The following table contains the calculated electron affinity, ionisation energy and band gap for 10 sheets that contain tin. All values were obtained with r2SCAN in VASP. These calculations were performed on structures previously relaxed with r2SCAN+D3(BJ).

| crystal | form | electron affinity (eV) | ionisation energy (eV) | band gap (eV) |
|---|---|---|---|---|
| GeSn2Se6 | 2 layers | 5.53 | 6.124 | 0.59 |
| ZrSnS4 | single layer | 6.26 | 6.905 | 0.64 |
| TiSn2S6 | single layer | 5.81 | 6.742 | 0.94 |
| SnPbI6 | 2 layers | 5.32 | 6.394 | 1.07 |
| Sn3Se4S2 | 2 layers | 5.24 | 6.388 | 1.15 |
| SnSeS | single layer | 5.19 | 6.475 | 1.29 |
| HfSn2S6 | 2 layers | 5.57 | 6.930 | 1.36 |
| SnO2 | single layer | 5.38 | 8.766 | 3.38 |
| SnO | single layer | 2.37 | 5.795 | 3.42 |
| SnH4N2F2 | single layer | 1.96 | 6.294 | 4.34 |

The largest band gap in the set belonged to SnH4N2F2, at 4.34 eV, while GeSn2Se6 had the smallest band gap, at 0.59 eV. Crystals with a larger electron affinity generally had a smaller band gap, although the trend was not strict. The trend was broken by HfSn2S6 and SnPbI6: although the electron affinity was larger for HfSn2S6 (5.57 eV) than for SnPbI6 (5.32 eV), the band gap of HfSn2S6 was larger, at 1.36 eV against 1.07 eV. TiSn2S6 and GeSn2Se6 were also an exception: TiSn2S6 had the larger electron affinity (5.81 eV against 5.53 eV), yet its band gap was larger than that of GeSn2Se6 (0.94 eV against 0.59 eV). The 5 crystals that contain sulfur had a mean band gap of 1.08 eV, compared with 2.56 eV for the remainder. For SnPbI6 and SnO2, the electron affinity was almost equal, 5.32 eV versus 5.38 eV, while the band gap was 1.07 eV for SnPbI6 and 3.38 eV for SnO2.